All values of distance to the site's neighbours and change in volume per atom in this table come from SevenNet-l3i5 calculations performed with SevenNet on 10 tantalum-doped crystals.

```
crystal  crystal structure                      defect  mean distance to neighbours (Å)  change in volume (%)
Zr3GeO8              I-42m  Ta-doped, cell of 24 atoms                           1.9343                -0.963
SrZrO3    cubic perovskite  Ta-doped, cell of 40 atoms                           2.0192                -0.913
HfFe2          cubic Laves  Ta-doped, cell of 24 atoms                           2.9017                -0.785
Hf2Ge               I4/mcm  Ta-doped, cell of 24 atoms                           3.1906                -0.772
SiGe2Sn               P3m1  Ta-doped, cell of 36 atoms                           2.5140                -0.535
NbAlRu2            Heusler  Ta-doped, cell of 32 atoms                           2.6806                -0.063
ReWO6               P4/mbm  Ta-doped, cell of 32 atoms                           1.9725                 0.608
TiCr2          cubic Laves  Ta-doped, cell of 24 atoms                           2.8911                 0.696
W3MoSi8               P2/m  Ta-doped, cell of 24 atoms                           2.6584                 0.825
WO3                   Cmcm  Ta-doped, cell of 32 atoms                           1.9813                 1.006
```

Of all entries, Ta-doped Zr3GeO8 has the smallest distance to the site's neighbours at 1.9343 Å, whereas Ta-doped Hf2Ge reaches 3.1906 Å, the largest distance to the site's neighbours listed. Within this set, the change in volume per atom does not follow the distance to the site's neighbours in any obvious way. A mean distance to the site's neighbours of 1.9768 Å is found for the 4 entries that contain oxygen, while the remaining entries give 2.8061 Å. Close agreement in distance to the site's neighbours between Ta-doped NbAlRu2 (2.6806 Å) and Ta-doped W3MoSi8 (2.6584 Å) is not matched by their change in volume per atom, which is -0.063 % and 0.825 %.